This entry gives the calculated change in volume per atom and substitution energy for 16 bismuth-doped crystals, obtained with r2SCAN+D3(BJ) in the unnamed code.

<table>
<tr><th>crystal</th><th>crystal structure</th><th>defect</th><th>change in volume (%)</th><th>substitution energy (eV)</th></tr>
<tr><td>PtTe2</td><td>CdI2 type</td><td>Bi-doped, cell of 27 atoms</td><td>0.29</td><td>0.00</td></tr>
<tr><td>In2S3</td><td>R-3c</td><td>Bi-doped, cell of 40 atoms</td><td>1.48</td><td>1.20</td></tr>
<tr><td>W2Mo2Te5Se3</td><td>Pm</td><td>Bi-doped, cell of 24 atoms</td><td>-0.44</td><td>1.23</td></tr>
<tr><td>MoTeSe</td><td>P-6m2</td><td>Bi-doped, cell of 24 atoms</td><td>0.07</td><td>1.39</td></tr>
<tr><td>BaAu2SnS4</td><td>C222_1</td><td>Bi-doped, cell of 32 atoms</td><td>0.34</td><td>1.40</td></tr>
<tr><td>Ga4Te3Se</td><td>P-3m1</td><td>Bi-doped, cell of 48 atoms</td><td>-0.52</td><td>1.53</td></tr>
<tr><td>Mg2InSbN4</td><td>Pmn2_1</td><td>Bi-doped, cell of 32 atoms</td><td>1.24</td><td>2.03</td></tr>
<tr><td>TaSe2</td><td>P-6m2</td><td>Bi-doped, cell of 36 atoms</td><td>0.75</td><td>2.40</td></tr>
<tr><td>CuInS2</td><td>I-42d</td><td>Bi-doped, cell of 32 atoms</td><td>3.91</td><td>2.43</td></tr>
<tr><td>TaS2</td><td>R-3m</td><td>Bi-doped, cell of 24 atoms</td><td>2.95</td><td>2.60</td></tr>
<tr><td>WSeS</td><td>P-6m2</td><td>Bi-doped, cell of 24 atoms</td><td>2.45</td><td>2.64</td></tr>
<tr><td>Cu2ZnSnS4</td><td>I-4</td><td>Bi-doped, cell of 32 atoms</td><td>2.76</td><td>2.65</td></tr>
<tr><td>TiTe2</td><td>CdI2 type</td><td>Bi-doped, cell of 27 atoms</td><td>4.38</td><td>2.83</td></tr>
<tr><td>Nb2Sn2SeS7</td><td>P3m1</td><td>Bi-doped, cell of 36 atoms</td><td>3.01</td><td>2.98</td></tr>
<tr><td>Mg3Zn2O5</td><td>R-3m</td><td>Bi-doped, cell of 70 atoms</td><td>3.16</td><td>5.28</td></tr>
<tr><td>MoS2</td><td>R3m</td><td>Bi-doped, cell of 36 atoms</td><td>3.81</td><td>5.99</td></tr>
</table>

The table places Bi-doped TiTe2 at the top in change in volume per atom with 4.38 % and Bi-doped Ga4Te3Se at the bottom with -0.52 %. In most pairs of crystals, the one with the higher substitution energy also has the larger change in volume per atom.

One exception involves Bi-doped Ga4Te3Se and Bi-doped In2S3. The substitution energy of Bi-doped Ga4Te3Se (1.53 eV) exceeds that of Bi-doped In2S3 (1.20 eV), while its change in volume per atom (-0.52 %) is smaller than that of Bi-doped In2S3 (1.48 %). Likewise, Bi-doped Cu2ZnSnS4 has a higher substitution energy than Bi-doped CuInS2 (2.65 eV against 2.43 eV) and still a smaller change in volume per atom (2.76 % against 3.91 %). Averaged over the 5 crystals that contain tellurium, the change in volume per atom is 0.76 %. The remaining crystals average 2.35 %. Bi-doped TaSe2 and Bi-doped CuInS2 have nearly the same substitution energy (2.40 eV and 2.43 eV) but clearly different changes in volume per atom (0.75 % and 3.91 %). The defects are neutral, and their energies refer to atoms exchanged with the pure elements.